## Degree of spin polarisation near the Fermi level, net spin moment per atom and density of states near the Fermi level of crystals that contain iron: calculated values

We consider 9 crystals that contain iron. For each of them, degree of spin polarisation near the Fermi level, net spin moment per atom and density of states near the Fermi level were calculated with revTPSS, using VASP 6.6.1. The crystal structures were relaxed beforehand with PBE.

```
crystal      structure  degree of spin polarisation (%)  net moment per atom (μB)  DOS within 0.2 eV of the Fermi level (states/eV per atom)
FeB               Pnma                               58                     0.633                                                      0.786
MnFe5Ge2Sn2         Cm                                4                     1.129                                                      0.541
Fe2Ni3           P-3m1                               69                     1.447                                                      1.083
FePd              R-3m                               69                     1.649                                                      0.928
FeNi           WC type                               61                     1.659                                                      0.837
FeNi              R-3m                               66                     1.666                                                      0.924
FeCo2Ni           P4mm                               61                     1.668                                                      0.791
Fe5Pd            P-3m1                               63                     2.319                                                      0.872
Fe5Co3           Im-3m                                2                     2.333                                                      0.322
```

Of all the crystals, Fe2Ni3 has the highest density of states near the Fermi level, with 1.083 states/eV per atom. At the other end stands Fe5Co3, with 0.322 states/eV per atom. The density of states near the Fermi level and the degree of spin polarisation near the Fermi level go roughly hand in hand here. A higher density of states near the Fermi level generally comes with a higher degree of spin polarisation near the Fermi level. Some crystals here contain nickel, namely 4 of them. Their density of states near the Fermi level averages 0.909 states/eV per atom. The rest average 0.690 states/eV per atom.